The table below lists 6 crystals that contain barium with their mean nearest-neighbour distance and elastic constant C12, all calculated with MACE-MPA-0 in MACE.

```
crystal            structure  mean nearest-neighbour distance (Å)  C12 (GPa)
PaBaO3      cubic perovskite                               2.4266       58.8
Ba2Zr3PbO9            P4/mmm                               2.2907       90.3
Ba2SrZr3O9             P-3m1                               2.2894       91.7
Ba3ZrHfO7               I4mm                               2.2777       65.0
Ba3Ru2SnO9             P-3m1                               2.2170       94.4
BaSrTiNbO6            P4/nmm                               2.1722      116.3
```

PaBaO3 has the largest mean nearest-neighbour distance in the table at 2.4266 Å, and BaSrTiNbO6 the smallest mean nearest-neighbour distance at 2.1722 Å. The elastic constant C12 and the mean nearest-neighbour distance tend to move in opposite directions in this table. The trend breaks for Ba2Zr3PbO9 and Ba3ZrHfO7. Although Ba2Zr3PbO9 has the higher elastic constant C12 of the two (90.3 GPa and 65.0 GPa), its mean nearest-neighbour distance is larger, at 2.2907 Å against 2.2777 Å.

Not all of these crystals are necessarily possible to make, and calculations like these cannot decide that. Some exist only on paper.